**Calculated Fermi velocity and mean nearest-neighbour distance of crystals of space group P4/mmm**

Using WC in Quantum ESPRESSO 7.5, we obtained the Fermi velocity and mean nearest-neighbour distance of 15 crystals of space group P4/mmm. The table shows them.

\begin{tabular}{lrr}
\hline
crystal & mean Fermi velocity (×10⁵ m/s) & mean nearest-neighbour distance (Å) \\
\hline
ZrRuSi2 & 5.072 & 2.747 \\
CaCuO2 & 6.687 & 2.054 \\
LiSc & 2.844 & 2.961 \\
GaAlSb2 & 8.499 & 2.844 \\
GaAlP2 & 6.076 & 2.534 \\
TiRuSi2 & 4.550 & 2.637 \\
FeNi & 4.755 & 2.475 \\
NbRu & 4.641 & 2.731 \\
GaAlAs2 & 7.024 & 2.643 \\
CoNi & 3.423 & 2.430 \\
Pt3Ir & 3.320 & 2.729 \\
CuPt & 3.954 & 2.627 \\
GaBiN2 & 7.627 & 2.372 \\
SnPb & 12.071 & 3.079 \\
ZrNbN2 & 8.843 & 2.237 \\
\hline
\end{tabular}

The Fermi velocity is highest for SnPb, at 12.071 ×10⁵ m/s, and lowest for LiSc, at 2.844 ×10⁵ m/s. No clear trend connects the mean nearest-neighbour distance with the Fermi velocity in this set. In the series GaAlP2 6.076 ×10⁵ m/s, GaAlAs2 7.024 ×10⁵ m/s, GaAlSb2 8.499 ×10⁵ m/s, one element moves down its group. The Fermi velocity rises at each step.